# Calculated electron affinity and minimum direct gap for films that contain tin

Listed below are 9 films that contain tin together with their electron affinity and minimum direct gap. All values were obtained from HSEsol calculations performed in VASP 6.6.1. Structural relaxation was carried out separately, with PBE, before the properties were computed.

```
crystal           crystal structure                    film  electron affinity (eV)  minimum direct gap (eV)
SnPb2SeS2(11-20)               P3m1                   4.3 Å                    3.13                      2.2
Si2Ge3Sn(100)                 I-4m2         6.1 Å, H-capped                    3.28                      1.7
Na2ZnSnSb2(100)                   –  9 Å, Sn at the surface                    3.28                      0.9
SnPbTeS(11-20)                  R3m                   4.4 Å                    3.41                      1.9
Sn2SeS(11-20)                  R-3m                   8.4 Å                    3.65                      1.5
SnTe(001)                 rock salt                  16.0 Å                    3.92                      0.6
GeSnSb2Te5(010)                  Cm                   6.2 Å                    3.93                      0.9
Si3SnC4(11-20)                  R3m                   6.4 Å                    4.53                      1.4
SnO2(110)                         –  7 Å, Sn at the surface                    5.13                      3.0
```

The minimum direct gap ranges from 0.6 eV for SnTe(001) to 3.0 eV for SnO2(110). No systematic connection between the electron affinity and the minimum direct gap is apparent in these data. For the 3 crystals that contain tellurium, the minimum direct gap averages 1.1 eV. The other crystals average 1.8 eV.